For 12 crystals that contain iron, the maximum atomic spin moment and degree of spin polarisation near the Fermi level given here were obtained from PBEsol calculations carried out with FLEUR MaX-R8.1. The calculations start from structures that had already been relaxed with PBE. The mean atomic mass listed in the table is not a result of the calculations but follows directly from the chemical formula.

| crystal | structure | max. spin moment of an atom (μB) | mean atomic mass (u) | degree of spin polarisation (%) |
|---|---|---|---|---|
| Mn2Fe3 | Immm | 0.43 | 55.5 | 2.3 |
| FeNi3Si2 | P-3m1 | 0.90 | 48.0 | 10.1 |
| FeCoB2 | Pmn2_1 | 1.22 | 34.1 | 66.6 |
| FeCo2 | P-3m1 | 2.49 | 57.9 | 63.2 |
| Fe4Ni | R-3m | 2.64 | 56.4 | 61.8 |
| Fe3Co2Ni | Cmmm | 2.77 | 57.3 | 71.6 |
| Fe6CoPt | P4/mmm | 2.79 | 73.6 | 42.3 |
| FeCoPt2 | F-43m | 3.02 | 126.2 | 49.8 |
| Fe2Co3Pt3 | Pmmm | 3.04 | 109.2 | 55.1 |
| FeCoPd2 | F-43m | 3.05 | 81.9 | 68.5 |
| NaNb2FeO6 | P4/mmm | 3.32 | 36.1 | 74.3 |
| La2MnFeO6 | Fm-3m | 3.37 | 48.5 | 98.0 |

In general, a larger maximum atomic spin moment goes along with a higher degree of spin polarisation near the Fermi level in this set. Fe6CoPt and FeCoB2 go against this: Fe6CoPt has the larger maximum atomic spin moment of the two (2.79 μB against 1.22 μB), yet its degree of spin polarisation near the Fermi level is lower (42.3 % against 66.6 %). Among the entries, La2MnFeO6 has the highest degree of spin polarisation near the Fermi level at 98.0 %, while Mn2Fe3 has the lowest, at 2.3 %.